### Defect formation energy and maximum shift of a host atom across a set of point defects in crystals that contain vanadium

The table covers 8 point defects in crystals that contain vanadium. For each one it lists the defect formation energy and maximum shift of a host atom, as calculated in VASP with r2SCAN.

```
crystal  crystal structure                                     defect  defect formation energy (eV)  max. shift of a host atom (Å)
HfV2           cubic Laves         Hf-on-V antisite, cell of 24 atoms                           0.4                           0.21
V                      bcc                V vacancy, cell of 31 atoms                           2.5                           0.17
NbVC                  P3m1           B interstitial, cell of 28 atoms                          -0.7                           0.11
ZrV2           cubic Laves           H interstitial, cell of 25 atoms                          -0.9                           0.11
V3S4                P6_3/m  S vacancy (6-fold site), cell of 27 atoms                           2.8                           0.08
TiVO3                  R3c         Ti-on-V antisite, cell of 40 atoms                          -0.8                           0.04
VB2                 P6/mmm                V vacancy, cell of 23 atoms                           0.2                           0.03
VIr3                I4/mmm         Ir-on-V antisite, cell of 32 atoms                           0.0                           0.03
```

For this set of crystals, defect formation energy and maximum shift of a host atom appear to be unrelated. We consider only neutral defects, with energies given for exchange of atoms with the pure elements.